## Crystals of three elements: formation energy, density, minimum direct gap and mean nearest-neighbour distance

This covers 8 crystals of three elements. For each one the table gives formation energy, density, minimum direct gap and mean nearest-neighbour distance, calculated with LDA in VASP.

```
crystal   structure  formation energy (eV/atom)  density (g/cm³)  minimum direct gap (eV)  mean nearest-neighbour distance (Å)
Hf2SiN4          Pm                      -1.524             7.53                     2.31                                 1.87
TiPbO4         Cmmm                      -2.275             7.43                     0.85                                 1.98
AlIn5N6        P31m                      -0.440             6.69                     0.38                                 2.03
ZnPbF4         Cmmm                      -2.418             6.48                     3.43                                 2.07
BaCa2Sb2      P-3m1                      -1.085             4.19                     1.32                                 3.18
TiSi3Ge4      P-43m                       0.240             4.03                     0.51                                 2.41
K2SnCl6       Fm-3m                      -1.652             3.02                     2.06                                 2.64
K2TiCl6       Fm-3m                      -2.001             2.69                     1.90                                 2.54
```

For density, Hf2SiN4 is at the top with 7.53 g/cm³. K2TiCl6 is at the bottom with 2.69 g/cm³. There is a rough inverse trend. A higher density mostly comes with a smaller mean nearest-neighbour distance. Compare BaCa2Sb2 with K2TiCl6. BaCa2Sb2 has a higher density (4.19 g/cm³ against 2.69 g/cm³). Its mean nearest-neighbour distance, though, is larger: 3.18 Å against 2.54 Å.